Table of mean nearest-neighbour distance and surface energy for films that contain tin

The table lists the mean nearest-neighbour distance and surface energy of 11 films that contain tin, calculated with SevenNet-l3i5 in SevenNet.

| crystal | crystal structure | film | mean nearest-neighbour distance (Å) | surface energy (J/m²) |
|---|---|---|---|---|
| Si5SnC6(10-10) | P31m | 9.5 Å | 1.861 | 2.4 |
| FeRu2Sn(110) | Heusler | 6.5 Å | 2.590 | 1.6 |
| CoSn(10-10) | P6/mmm | 10.5 Å | 2.569 | 1.2 |
| Mg2SnO4(010) | Pbam | 4.9 Å | 1.928 | 0.9 |
| Cu3Sn(0001) | P6_3/mmc | 8.5 Å | 2.623 | 0.9 |
| NiSn(100) | Pnma | 8.8 Å | 2.541 | 0.9 |
| SnGeSiC(11-20) | R3m | 11.2 Å | 2.054 | 0.9 |
| Ag3Sn(100) | Pmmn | 7.3 Å | 2.927 | 0.5 |
| LaSn3(111) | Cu3Au type | 5.5 Å | 3.125 | 0.3 |
| LiSn(110) | P2/m | 8.1 Å | 2.967 | 0.3 |
| Sn2Te5(100) | C2/m | 5.8 Å | 2.906 | 0.1 |

The surface energy ranges from 0.1 J/m² for Sn2Te5(100) to 2.4 J/m² for Si5SnC6(10-10). On the whole, the surface energy is lower where the mean nearest-neighbour distance is larger. Compare FeRu2Sn(110) with Mg2SnO4(010). The mean nearest-neighbour distance of FeRu2Sn(110) is larger (2.590 Å against 1.928 Å), while its surface energy is higher (1.6 J/m² against 0.9 J/m²).